The table lists the density of states near the Fermi level, elastic constant C11 and elastic constant C12 of 15 elemental crystals, calculated with PBEsol in VASP.

| crystal | structure | DOS within 0.2 eV of the Fermi level (states/eV per atom) | C11 (GPa) | C12 (GPa) |
|---|---|---|---|---|
| Ta | P6/mmm | 1.04 | 301 | 187.3 |
| Au | I4/mmm | 0.28 | 159 | 164.4 |
| Nb | P6/mmm | 0.92 | 268 | 148.4 |
| S | Pm-3m | 0.44 | 148 | 72.7 |
| Zn | fcc | 0.32 | 131 | 65.3 |
| Sn | P6/mmm | 0.49 | 92 | 63.9 |
| Al | P6_3/mmc | 0.41 | 128 | 60.0 |
| Sc | bcc | 2.52 | 54 | 57.0 |
| As | R-3m | 0.42 | 145 | 47.3 |
| As | Pm-3m | 0.42 | 195 | 35.6 |
| Mg | fcc | 0.46 | 47 | 32.0 |
| In | R-3m | 0.51 | 43 | 30.3 |
| Pb | diamond | 0.28 | 37 | 27.6 |
| Mg | P6_3/mmc | 0.43 | 63 | 26.0 |
| Li | R-3m | 0.50 | 20 | 14.4 |

Crystals with a higher elastic constant C11 mostly have a higher elastic constant C12 as well. As (Pm-3m) goes against this: its elastic constant C11 is higher than that of Zn (195 GPa against 131 GPa), yet its elastic constant C12 is lower (35.6 GPa against 65.3 GPa).